### Calculated mean nearest-neighbour distance, density of states near the Fermi level and surface energy of films with (001) faces

For 11 films with (001) faces, the mean nearest-neighbour distance, density of states near the Fermi level and surface energy were calculated with LDA, using VASP, and are collected in the table below.

| crystal | crystal structure | film | mean nearest-neighbour distance (Å) | DOS within 0.2 eV of the Fermi level (states/eV per atom) | surface energy (J/m²) |
|---|---|---|---|---|---|
| TiN(001) | rock salt | 8.4 Å | 2.01 | 0.517 | 1.7 |
| GdN(001) | rock salt | 9.8 Å | 2.32 | 0.032 | 1.1 |
| MgCuO2(001) | I4_1/amd | 4.5 Å | 2.00 | 0.340 | 0.6 |
| VO2(001) | P4_2/mnm | 5.4 Å | 1.78 | 0.674 | 1.5 |
| Ag(001) | fcc | 8.0 Å | 2.80 | 0.263 | 1.3 |
| MoO2(001) | P4_2/mnm | 6.7 Å | 1.91 | 0.244 | 1.9 |
| Ni3Sn4(001) | C2/m | 5.0 Å | 2.51 | 0.687 | 1.1 |
| MgAg2(001) | Immm | 17.7 Å | 2.79 | 0.306 | 1.4 |
| WSi2(001) | I4/mmm | 7.8 Å | 2.54 | 0.608 | 2.8 |
| Ni2SiGe(001) | P2_1 | 13.7 Å | 2.29 | 0.422 | 1.0 |
| NiCu(001) | C2/m | 12.6 Å | 2.41 | 1.153 | 2.4 |

Of the crystals in the table, Ag(001) has the largest mean nearest-neighbour distance (2.80 Å) and VO2(001) has the smallest mean nearest-neighbour distance (1.78 Å). Sorting the crystals by surface energy leaves the mean nearest-neighbour distance without any clear order, so the two appear unrelated in this set.